This table gives the elastic constant C44 and effective electron mass of 18 crystals that contain zinc. The values are results of calculations with PBE in VASP 6.6.1. One column differs in kind. The mean atomic mass follows from the formula and is not a calculated result.

| crystal | structure | mean atomic mass (u) | C44 (GPa) | electron mass (mₑ) |
|---|---|---|---|---|
| KZnF3 | cubic perovskite | 32.29 | 31.51 | 0.4 |
| ZnSiN2 | R-3m | 30.37 | 52.88 | 0.4 |
| ZnBeS2 | I-42d | 34.63 | 60.54 | 0.4 |
| Cs2CaZnBr6 | Fm-3m | 85.07 | 11.49 | 0.3 |
| Ta2Zn2O7 | Fd-3m | 54.97 | 64.30 | 0.3 |
| K6ZnTe4 | P6_3mc | 73.67 | 7.84 | 0.3 |
| Mg2Zn3CdO6 | P3m1 | 37.76 | 55.24 | 0.2 |
| ZnSiN2 | P3m1 | 30.37 | 72.18 | 0.2 |
| CaZnO2 | P-6m2 | 34.36 | 60.57 | 0.2 |
| CdZnS2 | P3m1 | 60.48 | 19.31 | 0.1 |
| Zn4CdSeS4 | R3m | 58.11 | 21.94 | 0.1 |
| Zn5CdSe2S4 | P3m1 | 60.46 | 22.97 | 0.1 |
| ZnO | zinc blende | 40.69 | 65.01 | 0.1 |
| MgZnCdSe3 | P3m1 | 73.17 | 15.31 | 0.1 |
| ZnAg2SiSe4 | I-4 | 78.14 | 22.05 | 0.1 |
| MgZnCdTe3 | P3m1 | 97.48 | 12.84 | 0.1 |
| Zn3Te2Se | P3m1 | 88.39 | 20.76 | 0.1 |
| Mg2ZnHgTe4 | R3m | 103.12 | 12.05 | 0.1 |

An inverse trend is visible. Crystals with a higher mean atomic mass mostly show a lower elastic constant C44. Ta2Zn2O7 is an exception. Its mean atomic mass is higher than that of KZnF3 (54.97 u against 32.29 u). Yet its elastic constant C44, 64.30 GPa, is higher than that of KZnF3, 31.51 GPa. The mean elastic constant C44 is 61.28 GPa among the 4 crystals that contain oxygen. It is 27.41 GPa among all other entries.

Whether all of these crystals can be made is not shown by such calculations. Some of them are purely theoretical.